### A comparison of gap between filled and empty levels, change in volume per atom, distance to the site's neighbours and maximum atomic spin moment in point defects in crystals that contain gallium

The 6 point defects in crystals that contain gallium considered here were each calculated with PBE, using the unnamed plane-wave code, and their gap between filled and empty levels, change in volume per atom, distance to the site's neighbours and maximum atomic spin moment are collected in the table.

| crystal | crystal structure | defect | gap between filled and empty levels (eV) | change in volume (%) | mean distance to neighbours (Å) | max. spin moment of an atom (μB) |
|---|---|---|---|---|---|---|
| AlGa3O6 | R3 | Zn-doped, cell of 40 atoms | 0.000 | 0.5 | 2.10 | 0.1 |
| AlGaO3 | R32 | 4.17% N | 0.850 | 0.6 | 2.00 | 0.5 |
| AlGa2InO6 | Cm | Zn-doped, cell of 30 atoms | 0.000 | 0.7 | 1.93 | 0.2 |
| GaBiO3 | R3c | 16.7% N | 0.040 | 1.6 | 2.11 | 0.4 |
| Al2Ga3In3N8 | Cm | Hg-doped, cell of 32 atoms | 0.000 | 3.1 | 2.27 | 0.2 |
| Sr2VGaO6 | Fm-3m | Cl-doped, cell of 40 atoms | 0.064 | 12.7 | 2.64 | 0.7 |

On the whole, a larger gap between filled and empty levels is accompanied by a larger maximum atomic spin moment. AlGaO3 with 4.17% N and Cl-doped Sr2VGaO6 go against this tendency. AlGaO3 with 4.17% N has the larger gap between filled and empty levels of the two (0.850 eV against 0.064 eV). Yet its maximum atomic spin moment is smaller: 0.5 μB against 0.7 μB.